A look at density, formation energy and volume per atom in crystals of space group Pnma that contain oxygen

Calculations with MACE-MPA-0, run in MACE 0.3.16, supplied the density, formation energy and volume per atom of the 9 crystals of space group Pnma that contain oxygen collected in the table below.

```
crystal  density (g/cm³)  formation energy (eV/atom)  volume per atom (Å³)
LuYO3              7.608                      -3.717                 13.61
La2O3              6.755                      -3.523                 16.02
Ba2CdO3            6.334                      -2.162                 19.01
SrRuO3             6.266                      -1.926                 12.54
Y2O3               5.689                      -3.588                 13.18
ScGaO3             5.217                      -2.790                 10.36
YAlO3              5.194                      -3.463                 10.48
Sc2O3              4.311                      -3.534                 10.62
Al2SiO5            3.133                      -3.102                 10.74
```

The density spans a range from 3.133 g/cm³ for Al2SiO5 up to 7.608 g/cm³ for LuYO3. There is a general trend linking the two properties. Crystals whose volume per atom is larger mostly have a density that is higher too. Not every crystal follows suit. Although Al2SiO5 exceeds ScGaO3 in volume per atom, with 10.74 Å³ against 10.36 Å³, its density of 3.133 g/cm³ is lower than that of ScGaO3, which is 5.217 g/cm³. Density follows directly from two numbers: the mean atomic mass divided by the volume per atom. With the mass in u and the volume in Å³, multiplying by 1.6605 gives the result in g/cm³. When only one element changes, down a group of the periodic table, the density rises each time: Sc2O3 4.311 g/cm³, Y2O3 5.689 g/cm³, La2O3 6.755 g/cm³.